Log entry: band gaps of crystals that contain oxygen

This entry collects band gaps of 14 crystals that contain oxygen. We calculated everything with PBEsol, using GPAW 26.7.0. The mean atomic mass doesn't depend on the calculations at all. It follows from the formula.

| crystal | structure | mean atomic mass (u) | band gap (eV) |
|---|---|---|---|
| HfSnNO | R3m | 81.8 | 0.00 |
| Ca2VBO6 | R3 | 23.8 | 2.82 |
| NbMoO4 | Cmmm | 42.1 | 0.00 |
| TaPSe2O2 | Pm | 67.0 | 1.56 |
| LaTaSn2O6 | C2/m | 65.3 | 1.46 |
| Mg3ZnO4 | Pm | 25.3 | 2.52 |
| Ca2GeO4 | I4/mmm | 31.0 | 3.23 |
| NbWO5 | Pmmm | 51.0 | 0.00 |
| BaSnSeO2 | P4/mmm | 73.4 | 0.00 |
| TiSi2SnO8 | P3m1 | 29.2 | 3.48 |
| ScAlBi2O6 | I4/m | 58.6 | 1.11 |
| Ca3ZnO4 | P4/mmm | 31.2 | 2.43 |
| Sr2MnFeO6 | P4/mmm | 38.2 | 0.00 |
| LaAgO3 | cubic perovskite | 59.0 | 0.00 |

Mean band gap: 2.83 eV for the 3 crystals that contain calcium, 0.92 eV for all others. Roughly speaking, mean atomic mass runs against band gap: a larger band gap mostly goes with a lower mean atomic mass. TaPSe2O2 and Sr2MnFeO6 don't fit this. The band gap of TaPSe2O2 is larger (1.56 eV vs. 0.00 eV), but its mean atomic mass of 67.0 u is higher than the 38.2 u of Sr2MnFeO6. Calculated band gaps with PBEsol are, as a rule, smaller than what is measured.